**Films with (11-20) faces that contain chlorine: calculated band gap and electron affinity**

The following table summarizes calculated band gap and electron affinity for 7 films with (11-20) faces that contain chlorine. The calculations employed PBEsol as implemented in the unnamed plane-wave code.

| crystal | crystal structure | film | band gap (eV) | electron affinity (eV) |
|---|---|---|---|---|
| NaLiCl2(11-20) | R-3m | 11.3 Å | 4.756 | 1.7 |
| Li2HCl(11-20) | R-3m | 11.6 Å | 3.588 | 1.8 |
| Mg2BrCl3(11-20) | P-6m2 | 10.8 Å | 2.986 | 3.6 |
| Cd2H2BrClO2(11-20) | P3m1 | 9.2 Å | 2.607 | 4.2 |
| LiCuBrCl(11-20) | P3m1 | 7.8 Å | 2.391 | 2.9 |
| Cs2TiBr3Cl3(11-20) | R3m | 14.8 Å | 1.700 | 4.8 |
| CsNiCl3(11-20) | P6_3/mmc | 7.1 Å | 1.011 | 4.3 |

- The data indicate an inverse tendency: where the electron affinity is larger, the band gap is mostly smaller.
- This tendency is not without exceptions. Although Mg2BrCl3(11-20) has the larger electron affinity (3.6 eV against 2.9 eV for LiCuBrCl(11-20)), its band gap of 2.986 eV is larger than that of LiCuBrCl(11-20), 2.391 eV.
- Of all entries, Cs2TiBr3Cl3(11-20) shows the largest electron affinity, 4.8 eV, whereas the electron affinity of NaLiCl2(11-20), 1.7 eV, is the smallest.
- Separating the 3 crystals that contain lithium from the rest gives mean electron affinity values of 2.1 eV and 4.2 eV, respectively.